## Calculated band gaps, crystals that contain sulfur

We calculate band gaps for 14 crystals that contain sulfur with PBE, running PySCF, and list the results below. The structures come from an earlier relaxation with PBEsol, a different method from the one used here. Mean atomic mass needs no calculation. The formula fixes it.

| crystal | mean atomic mass (u) | band gap (eV) |
|---|---|---|
| Cd6Te2Se3S (P3m1) | 99.89 | 0.00 |
| SnPbSO2 (P4/mmm) | 77.99 | 0.00 |
| WS2 (Pnma) | 82.65 | 0.00 |
| Cd2SeS (P4/mmm) | 83.96 | 0.00 |
| Eu4Te2SeS (P4/mmm) | 121.76 | 0.00 |
| Sn2TeS (R-3m) | 99.27 | 0.00 |
| Pb5TeSe2S2 (R-3m) | 138.57 | 0.37 |
| Pb6Te2Se3S (P3m1) | 147.28 | 0.40 |
| In4Te3S3 (P1) | 93.83 | 0.93 |
| VCu3S4 (P-43m) | 46.23 | 1.09 |
| CsK3S6 (Cm) | 44.26 | 1.30 |
| KS (P6_3/mmc) | 35.58 | 1.57 |
| Na2S (antifluorite) | 26.01 | 2.48 |
| MgS (rock salt) | 28.18 | 2.69 |

Among these crystals, 5 contain selenium. Their band gap averages 0.15 eV, while the rest average 1.12 eV. The band gap and the mean atomic mass tend to move in opposite directions: a larger band gap usually comes with a lower mean atomic mass. Pb6Te2Se3S and SnPbSO2 do not fit the tendency. With the larger band gap (0.40 eV against 0.00 eV), Pb6Te2Se3S still has the higher mean atomic mass (147.28 u against 77.99 u). PBE usually gives band gaps smaller than those measured.